Below are maximum shift of a host atom, outward shift of the neighbours, maximum atomic spin moment and defect formation energy for 13 point defects in crystals that contain nickel, as obtained from calculations with PBEsol in the unnamed plane-wave code.

| crystal | crystal structure | defect | max. shift of a host atom (Å) | mean outward shift of neighbours (Å) | max. spin moment of an atom (μB) | defect formation energy (eV) |
|---|---|---|---|---|---|---|
| MnInNi2 | Heusler | Mn vacancy, cell of 31 atoms | 0.050 | 0.044 | 3.4 | 1.46 |
| Fe2CoNi4Pd | Pmmm | Ni-on-Fe antisite, cell of 32 atoms | 0.015 | -0.002 | 2.8 | 0.40 |
| MnCo4Ni3 | P-4m2 | Ni vacancy (next to 8 Co, 2 Mn and 2 Ni), cell of 31 atoms | 0.059 | -0.028 | 2.8 | 2.06 |
| Fe8Co3Ni | Pm-3m | Fe-on-Co antisite, cell of 24 atoms | 0.001 | 0.001 | 2.7 | 0.50 |
| FeNi | Fmmm | Ni-on-Fe antisite (next to 6 Fe and 6 Ni), cell of 32 atoms | 0.023 | -0.008 | 2.6 | -0.23 |
| Fe7Ni | Cmmm | Ni vacancy, cell of 31 atoms | 0.090 | -0.089 | 2.5 | 1.96 |
| CoNi3Si4 | Pm | Co-on-Si antisite (site 1 of 4), cell of 32 atoms | 0.175 | 0.022 | 1.6 | 2.65 |
| HfCoNiSi2 | C2/m | Co-on-Hf antisite, cell of 30 atoms | 0.065 | -0.002 | 0.6 | 3.61 |
| Th2Ni17 | P6_3/mmc | Ni vacancy (14-fold site), cell of 37 atoms | 0.198 | -0.010 | 0.5 | 1.12 |
| Al3CoNi2 | P-3m1 | Ni-on-Al antisite (next to 2 Co and 6 Ni), cell of 36 atoms | 0.049 | 0.012 | 0.3 | 1.21 |
| CeGaNi2As | I4mm | Ce vacancy, cell of 24 atoms | 0.216 | 0.010 | 0.3 | 4.14 |
| NiCu | R-3m | Ni vacancy, cell of 31 atoms | 0.038 | -0.019 | 0.2 | 1.70 |
| Al6Co3NiRu2 | Pmmm | Al-on-Co antisite (site 1 of 2), cell of 24 atoms | 0.135 | 0.123 | 0.1 | 1.29 |

No clear relation between outward shift of the neighbours and maximum atomic spin moment is seen in this table. Of all entries, the Al-on-Co antisite in Al6Co3NiRu2 shows the largest outward shift of the neighbours (0.123 Å) and the Ni vacancy in Fe7Ni the smallest (-0.089 Å). The energies below are for neutral defects and assume that atoms are exchanged with the pure elements.